Listed below are 11 crystals of space group I-42d together with their mean nearest-neighbour distance, density and band gap, as obtained from calculations with AM05 in SIESTA.

| crystal | mean nearest-neighbour distance (Å) | density (g/cm³) | band gap (eV) |
|---|---|---|---|
| Sn3Bi | 3.06 | 8.116 | 0.000 |
| Sn3Sb | 3.05 | 7.137 | 0.000 |
| SiSn3 | 2.83 | 6.534 | 0.000 |
| AgInTe2 | 2.79 | 5.825 | 0.155 |
| NaGaTe2 | 2.76 | 4.178 | 1.453 |
| CdSiBi2 | 2.76 | 6.852 | 0.000 |
| ZnSnSb2 | 2.70 | 5.552 | 0.000 |
| GeSnP2 | 2.47 | 4.736 | 0.000 |
| CdSiAs2 | 2.45 | 4.989 | 0.624 |
| ScCuS2 | 2.34 | 3.486 | 1.211 |
| GaCuS2 | 2.29 | 4.383 | 1.017 |

Ordering the crystals by density shows that the mean nearest-neighbour distance mostly follows. Those with a higher density usually have a larger mean nearest-neighbour distance. The trend does not hold for all pairs. The density of CdSiAs2 is higher than that of NaGaTe2 (4.989 g/cm³ against 4.178 g/cm³), but its mean nearest-neighbour distance is smaller (2.45 Å against 2.76 Å). Averaged over the 5 crystals that contain tin, the density is 6.415 g/cm³. The average for the other crystals is 4.952 g/cm³. Among the entries, Sn3Bi has the highest density, at 8.116 g/cm³, and ScCuS2 has the lowest density, at 3.486 g/cm³.